## The density of states near the Fermi level, volume per atom and density of crystals of space group I4/mmm that contain nitrogen

Using VASP 6.6.1 and PBEsol, we calculated the density of states near the Fermi level, volume per atom and density for 11 crystals of space group I4/mmm that contain nitrogen, and the table shows the results. The mean atomic mass is simply worked out from the formula, not calculated like the other properties.

| crystal | mean atomic mass (u) | DOS within 0.2 eV of the Fermi level (states/eV per atom) | volume per atom (Å³) | density (g/cm³) |
|---|---|---|---|---|
| Sc2Al2As3N | 47.83 | 0.169 | 17.21 | 4.6 |
| HfTa2Nb2N5 | 79.62 | 0.359 | 10.71 | 12.3 |
| Ta2Nb2CN3 | 75.22 | 0.447 | 10.63 | 11.8 |
| Zr2Ti3N5 | 39.61 | 0.415 | 10.45 | 6.3 |
| ZrRu2N3 | 55.90 | 0.605 | 10.31 | 9.0 |
| Hf2Ru3N5 | 73.02 | 0.612 | 10.29 | 11.8 |
| ZrV2N3 | 39.19 | 0.660 | 9.84 | 6.6 |
| HfV2N3 | 53.73 | 0.611 | 9.68 | 9.2 |
| TiRu2CN2 | 48.34 | 1.043 | 9.60 | 8.4 |
| Ti2VN3 | 31.45 | 0.550 | 9.03 | 5.8 |
| TiV2N3 | 31.96 | 0.707 | 8.76 | 6.1 |

Here density and mean atomic mass go hand in hand. Where the density is higher, the mean atomic mass is usually higher too. ZrV2N3 and Sc2Al2As3N go against this trend. ZrV2N3 has the higher density (6.6 g/cm³ against 4.6 g/cm³), yet its mean atomic mass is lower, at 39.19 u against 47.83 u.

Sc2Al2As3N is the less dense of the two even though its atoms are heavier. The reason is that they take up more room: 17.21 Å³ per atom against 9.84 Å³ for ZrV2N3. Density is mean atomic mass divided by volume per atom, so the extra volume more than cancels the extra mass. Down the group, the density climbs steadily: TiV2N3 6.1 g/cm³, ZrV2N3 6.6 g/cm³, HfV2N3 9.2 g/cm³.